# Crystals of two elements, with calculated minimum direct gap and mean nearest-neighbour distance

The minimum direct gap and mean nearest-neighbour distance listed here for 12 crystals of two elements are calculated values. We obtained them with r2SCAN in VASP.

| crystal | structure | minimum direct gap (eV) | mean nearest-neighbour distance (Å) |
|---|---|---|---|
| MgO2 | Pa-3 | 4.711 | 1.69 |
| CdSe | NiAs type | 0.547 | 2.86 |
| CaO2 | I4/mmm | 3.662 | 1.82 |
| SiGe9 | R3m | 0.538 | 2.44 |
| ScN | WC type | 0.193 | 2.28 |
| InI | Cmcm | 1.616 | 3.22 |
| ScAs | zinc blende | 1.890 | 2.64 |
| SiTe2 | I-42d | 1.793 | 2.53 |
| In3Fe | P4_2/mnm | 0.590 | 2.61 |
| BaI2 | Pnma | 3.841 | 3.54 |
| SnBr2 | rutile | 2.054 | 2.97 |
| Si2C3 | I-4m2 | 1.928 | 1.82 |

BaI2 has the largest mean nearest-neighbour distance in the table, at 3.54 Å. The smallest mean nearest-neighbour distance belongs to MgO2, at 1.69 Å. The mean nearest-neighbour distance and the minimum direct gap do not follow each other in any clear way here.